For 6 crystals of the Cu3Au type that contain platinum, the lattice parameter a and maximum atomic spin moment were calculated with GPAW 26.7.0 at the PBE level and are given in the table.

| crystal | a (Å) | max. spin moment of an atom (μB) |
|---|---|---|
| NiPt3 | 3.88 | 0.874 |
| Fe3Pt | 3.75 | 2.723 |
| MnPt3 | 3.93 | 3.679 |
| FePt3 | 3.91 | 3.183 |
| Mn3Pt | 3.65 | 0.690 |
| VPt3 | 3.92 | 1.406 |

- Crystals with a larger lattice parameter a mostly also have a larger maximum atomic spin moment.
- One exception is NiPt3. Its lattice parameter a is larger than that of Fe3Pt (3.88 Å against 3.75 Å), but its maximum atomic spin moment, 0.874 μB, is smaller than that of Fe3Pt, 2.723 μB.
- MnPt3 has the largest lattice parameter a (3.93 Å) and Mn3Pt the smallest (3.65 Å).
- FePt3 and VPt3 have nearly the same lattice parameter a (3.91 Å and 3.92 Å) but clearly different maximum atomic spin moments (3.183 μB and 1.406 μB).